## Table of density of states near the Fermi level, maximum shift of a host atom and defect formation energy for point defects in crystals that contain titanium

We calculate the density of states near the Fermi level, maximum shift of a host atom and defect formation energy of 12 point defects in crystals that contain titanium with r2SCAN, using VASP, and collect the results in the table below.

| crystal | crystal structure | defect | DOS within 0.4 eV of the Fermi level (states/eV per atom) | max. shift of a host atom (Å) | defect formation energy (eV) |
|---|---|---|---|---|---|
| TiNb7N8 | Pmm2 | N vacancy (site 3 of 4), cell of 31 atoms | 0.29 | 0.037 | 3.13 |
| TiWSi4 | F222 | Si vacancy (next to 5 Si, 3 Ti and 2 W), cell of 35 atoms | 0.30 | 0.151 | 1.41 |
| NaTi2O4 | spinel | Na vacancy, cell of 27 atoms | 0.31 | 0.057 | 1.84 |
| ZrHfTiN3 | P2/m | Zr-on-Ti antisite (site 2 of 2), cell of 24 atoms | 0.33 | 0.047 | -0.04 |
| ZrTi2N3 | P-3m1 | Ti vacancy, cell of 23 atoms | 0.34 | 0.110 | 3.52 |
| Hf3TiN4 | Pm-3m | H interstitial, cell of 33 atoms | 0.34 | 0.164 | 1.63 |
| TiAl6W | C2/m | W-on-Al antisite (next to 8 Al, 1 Ti and 3 W), cell of 24 atoms | 0.45 | 0.073 | 2.34 |
| TiNbN2 | I4_1/amd | Nb-on-Ti antisite, cell of 32 atoms | 0.45 | 0.067 | 1.65 |
| Ti2NbAl9 | C2/m | Al vacancy (site 4 of 4), cell of 23 atoms | 0.48 | 0.048 | 2.58 |
| TiIrSi2 | Pmc2_1 | Ti vacancy, cell of 31 atoms | 0.50 | 0.190 | 1.34 |
| TiAlRu2 | P4/mmm | Ru vacancy, cell of 31 atoms | 0.57 | 0.051 | 2.52 |
| TiNbAl5Cu | P4/mmm | Nb-on-Ti antisite, cell of 32 atoms | 0.62 | 0.043 | -0.05 |

The density of states near the Fermi level does not follow the defect formation energy in any clear way here. The density of states near the Fermi level ranges from 0.29 states/eV per atom for the N vacancy in TiNb7N8 to 0.62 states/eV per atom for the Nb-on-Ti antisite in TiNbAl5Cu. On average, the density of states near the Fermi level comes to 0.53 states/eV per atom for the 4 crystals that contain aluminium and to 0.36 states/eV per atom for the rest. We treat the defects as neutral and compute their energies for atom exchange with the pure elements.